Calculations with r2SCAN in the unnamed code supplied the electron–phonon coupling constant and density shown below for 18 crystals of space group Cmcm. Unlike the other columns, the mean atomic mass comes from the formula rather than from the calculations.

```
crystal,mean atomic mass (u),electron–phonon coupling λ,density (g/cm³)
ScSi2,33.7,0.441,3.328
TiAl2,33.9,0.467,3.530
YGe,80.8,0.323,5.900
TiGe,60.2,0.324,6.263
ZrV2C,51.3,0.427,6.639
V3Mo,62.2,0.869,7.486
NbB,51.9,0.253,7.542
AlAg2,80.9,0.328,8.172
MoB,53.4,0.582,8.606
TaSi2,79.0,0.597,8.801
Nb3Mo,93.7,0.778,8.990
NiCu2,61.9,0.068,9.301
InAg2,110.2,0.332,9.675
HfB,94.7,0.363,12.178
Cu2Pt,107.4,0.105,13.824
TaB,95.9,0.254,14.180
Ta3Mo,159.7,0.654,15.277
WB,97.3,0.674,15.623
```

The electron–phonon coupling constant is largest for V3Mo and smallest for NiCu2, the two values being 0.869 and 0.068. The values give no sign of a systematic link between the mean atomic mass and the electron–phonon coupling constant. Among the entries, 4 crystals contain molybdenum. Their mean electron–phonon coupling constant is 0.721, while that of the others is 0.354.